Calculated band gap and volume per atom of crystals of space group Cm

The table lists the band gap and volume per atom of 16 crystals of space group Cm, calculated with PBE in Quantum ESPRESSO.

<table>
<tr><th>crystal</th><th>band gap (eV)</th><th>volume per atom (Å³)</th></tr>
<tr><td>Si3GeC6</td><td>0.0</td><td>9.88</td></tr>
<tr><td>HfTi5CN5</td><td>0.0</td><td>10.10</td></tr>
<tr><td>LiSiGeN3</td><td>3.5</td><td>10.65</td></tr>
<tr><td>ScAl3N4</td><td>3.6</td><td>11.59</td></tr>
<tr><td>Nb3W3C5</td><td>0.0</td><td>11.74</td></tr>
<tr><td>HfTi3O8</td><td>2.3</td><td>12.37</td></tr>
<tr><td>MnFeAs2O6</td><td>0.0</td><td>13.37</td></tr>
<tr><td>NbVO5</td><td>1.8</td><td>13.53</td></tr>
<tr><td>ZrTa2HgO8</td><td>1.7</td><td>13.78</td></tr>
<tr><td>TaNbO5</td><td>2.2</td><td>14.22</td></tr>
<tr><td>MgMnSeO</td><td>0.0</td><td>15.39</td></tr>
<tr><td>Y2HfTiO7</td><td>4.3</td><td>15.80</td></tr>
<tr><td>Ga4As3P</td><td>0.5</td><td>22.98</td></tr>
<tr><td>Ga4In2As3P3</td><td>0.4</td><td>23.96</td></tr>
<tr><td>Sn5Sb</td><td>0.0</td><td>28.71</td></tr>
<tr><td>AlGaIn2Sb4</td><td>0.0</td><td>33.03</td></tr>
</table>

Of the listed crystals, 3 contain carbon. Their mean band gap is 0.0 eV, against 1.6 eV for the remainder. In this set, the band gap is no guide to the volume per atom. PBE usually gives volumes slightly larger than measured, and so densities slightly too low.